Crystals that contain lithium: band gap, mean nearest-neighbour distance and effective electron mass

Below are the band gap, mean nearest-neighbour distance and effective electron mass of 11 crystals that contain lithium. They were calculated with PBE+D4. The program was CP2K 2026.2. The band gaps from PBE+D4 tend to be smaller than measured ones. Whether each of these crystals can be made is not shown by these calculations. Some have so far existed only on paper.

| crystal | structure | band gap (eV) | mean nearest-neighbour distance (Å) | electron mass (mₑ) |
|---|---|---|---|---|
| NaLiC2 | Imm2 | 3.7 | 1.8195 | 1.186 |
| LiAlO2 | R-3m | 6.4 | 1.9625 | 0.514 |
| KLi6BiO6 | R-3m | 1.5 | 2.0515 | 0.492 |
| Li2Se | antifluorite | 2.9 | 2.5720 | 0.374 |
| LiCl | rock salt | 6.5 | 2.5412 | 0.460 |
| Li2CO3 | C2/c | 5.0 | 1.5045 | 2.119 |
| NaLiAg8Cl10 | P-1 | 1.3 | 2.6989 | 0.303 |
| Li2O | antifluorite | 5.0 | 1.9898 | 0.518 |
| Li2AlGaO4 | Pc | 4.0 | 1.8439 | 0.452 |
| NaLiCO3 | C2/m | 4.4 | 1.5898 | 0.694 |
| NaLi2Bi3S6 | C2/m | 1.4 | 2.7470 | 0.256 |

As a rule, a larger mean nearest-neighbour distance goes with a smaller effective electron mass in this table. Compare KLi6BiO6 with Li2AlGaO4. The mean nearest-neighbour distance is larger for KLi6BiO6 (2.0515 Å against 1.8439 Å). The effective electron mass is larger for KLi6BiO6 (0.492 mₑ against 0.452 mₑ). This runs against the tendency. Among these crystals, the effective electron mass is largest for Li2CO3 (2.119 mₑ). It is smallest for NaLi2Bi3S6 (0.256 mₑ).